The values in the table were not taken from experiment but calculated with r2SCAN in VASP: they gave the degree of spin polarisation near the Fermi level and maximum atomic spin moment of 16 crystals of space group P-4m2. The structures used here had first been relaxed with a different method, PBE. The mean atomic mass in the table was not a result of the calculations but followed directly from the formula.

| crystal | degree of spin polarisation (%) | mean atomic mass (u) | max. spin moment of an atom (μB) |
|---|---|---|---|
| RbScCuN2 | 34.6 | 44 | 0.4 |
| TiNbO4 | 97.5 | 34 | 0.5 |
| MnCoNi3Pd3 | 69.3 | 76 | 4.1 |
| MnFeNi4Pt2 | 36.2 | 92 | 3.8 |
| Fe2Co3Ni3 | 61.6 | 58 | 3.0 |
| RbAlCuN2 | 19.6 | 41 | 0.5 |
| Li2FeTe2 | 99.5 | 65 | 3.5 |
| NbVO4 | 71.9 | 35 | 1.8 |
| Fe2Ni3Pt3 | 48.7 | 109 | 3.4 |
| Cr2HF | 66.0 | 31 | 3.0 |
| Mn3Fe3Sn2N2 | 32.3 | 60 | 3.1 |
| MnFeNi4Pd2 | 45.9 | 70 | 3.9 |
| Fe3Pd3Pt2 | 55.6 | 110 | 3.3 |
| Fe3Ni3Pt2 | 60.5 | 92 | 3.2 |
| MnFeCo2Ni4 | 57.9 | 58 | 3.6 |
| Mn2Ni3Pd3 | 50.9 | 76 | 4.0 |

Crystals with a higher mean atomic mass mostly had a larger maximum atomic spin moment as well, though the tendency was not strict. One exception was Fe3Pd3Pt2. Its mean atomic mass of 110 u was higher than the 70 u of MnFeNi4Pd2, but its maximum atomic spin moment of 3.3 μB was smaller than the 3.9 μB of MnFeNi4Pd2. Averaged over the 3 crystals that contain nitrogen, the maximum atomic spin moment was 1.3 μB. The remaining crystals averaged 3.2 μB.

It should be kept in mind that calculations like these do not show whether all of these crystals can be made. Some exist only on paper.